# Crystals of space group Cmm2 and their lattice parameter b and mean nearest-neighbour distance

Below are 7 crystals of space group Cmm2. We calculated their lattice parameter b and mean nearest-neighbour distance with optB88-vdW, using SIESTA 5.4.2.

```
crystal	b (Å)	mean nearest-neighbour distance (Å)
Hf2TiNbO8	6.799	2.0270
Hf2TiNbS8	8.558	2.4300
Hf2TiNbSe8	9.030	2.5604
VCu3Se2S2	7.890	2.3018
NiCu3Se2S2	7.710	2.3003
MnCu3Se2S2	7.898	2.2887
FeCu3Se2S2	7.773	2.3094
```

Crystals with a larger mean nearest-neighbour distance tend to have a larger lattice parameter b as well. Not all crystals follow it. FeCu3Se2S2 has a larger mean nearest-neighbour distance than MnCu3Se2S2, 2.3094 Å versus 2.2887 Å. Its lattice parameter b, however, is smaller: 7.773 Å versus 7.898 Å. Hf2TiNbSe8 has the largest mean nearest-neighbour distance in the table, with 2.5604 Å. Hf2TiNbO8 has the smallest mean nearest-neighbour distance, with 2.0270 Å.